For 10 crystals that contain carbon, the table gives the minimum direct gaps. The values come from calculations with DD-PBE0, carried out in VASP 6.6.1. A separate relaxation with HSE06+D3 supplied the crystal structures. The mean atomic mass in the table comes from the chemical formula, not from the calculations.

| crystal | mean atomic mass (u) | minimum direct gap (eV) |
|---|---|---|
| Te2C (Pbcn) | 89.1 | 1.866 |
| CS2 (Pbcn) | 25.4 | 5.636 |
| CO2 (Pbcn) | 14.7 | 12.046 |
| TeCO (R3m) | 51.9 | 5.571 |
| FeC5O5 (C2/c) | 17.8 | 6.906 |
| SeCO (R3m) | 35.7 | 7.464 |
| H4C8N (P-1) | 8.8 | 3.250 |
| CSO (R3m) | 20.0 | 8.704 |
| H5C9SClO (P-1) | 11.6 | 2.940 |
| Se2C (Pbcn) | 56.7 | 4.225 |

Of all crystals in the table, CO2 has the largest minimum direct gap, at 12.046 eV. The smallest minimum direct gap belongs to Te2C, at 1.866 eV. The minimum direct gap and the mean atomic mass show no clear relation in this table. The 6 crystals that contain oxygen have a mean minimum direct gap of 7.272 eV. The others average 3.744 eV.